## Calculated elastic constant C11, minimum optical phonon frequency, Debye temperature and elastic constant C12 of crystals of space group P-62m

The table lists the elastic constant C11, minimum optical phonon frequency, Debye temperature and elastic constant C12 of 18 crystals of space group P-62m, calculated with PET-OMAD-S in UPET 0.3.1.

| crystal | C11 (GPa) | min. optical phonon at Γ (cm⁻¹) | elastic Debye temperature (K) | C12 (GPa) |
|---|---|---|---|---|
| TaNb3V2N6 | 543 | 189.66 | 730.20 | 165.18 |
| Rh5Mo | 482 | 163.55 | 457.95 | 200.01 |
| PdMoGe | 298 | 116.44 | 370.34 | 155.76 |
| Pd5Mo | 327 | 113.05 | 336.79 | 177.91 |
| NbMoSi | 348 | 109.89 | 490.96 | 137.53 |
| SrP | 76 | 97.79 | 303.01 | 32.86 |
| HfMoSi | 303 | 90.47 | 389.68 | 118.23 |
| NaSrP | 70 | 89.17 | 337.55 | 19.22 |
| Hf3Ga2Cu4 | 201 | 85.91 | 320.10 | 84.44 |
| SrAs | 70 | 85.80 | 238.84 | 29.67 |
| TaMoSi | 376 | 85.28 | 430.23 | 144.55 |
| Pt5Mo | 400 | 75.08 | 270.88 | 228.33 |
| CaAgGe | 93 | 74.95 | 262.24 | 44.22 |
| BaNaP | 52 | 64.93 | 241.62 | 26.23 |
| Mg4PCl5 | 46 | 63.67 | 268.88 | 39.61 |
| CaInGe | 71 | 62.68 | 215.92 | 37.81 |
| YAgSn | 115 | 61.09 | 266.79 | 47.61 |
| Mg4PBr5 | 38 | 41.28 | 196.07 | 31.77 |

As a rule, the crystals with the higher minimum optical phonon frequency are also those whose Debye temperature is higher. SrP and TaMoSi go against this tendency. The minimum optical phonon frequency of SrP is higher (97.79 cm⁻¹ against 85.28 cm⁻¹), while its Debye temperature is lower: 303.01 K against 430.23 K. The same holds for SrAs and Mg4PCl5: although SrAs has a higher minimum optical phonon frequency, 85.80 cm⁻¹ compared with 63.67 cm⁻¹, its Debye temperature (238.84 K) is lower than that of Mg4PCl5 (268.88 K). A mean Debye temperature of 436.96 K is found for the 3 crystals that contain silicon, against 321.15 K for all other entries. Among these crystals, the Debye temperature is highest for TaNb3V2N6 and lowest for Mg4PBr5, at 730.20 K and 196.07 K respectively.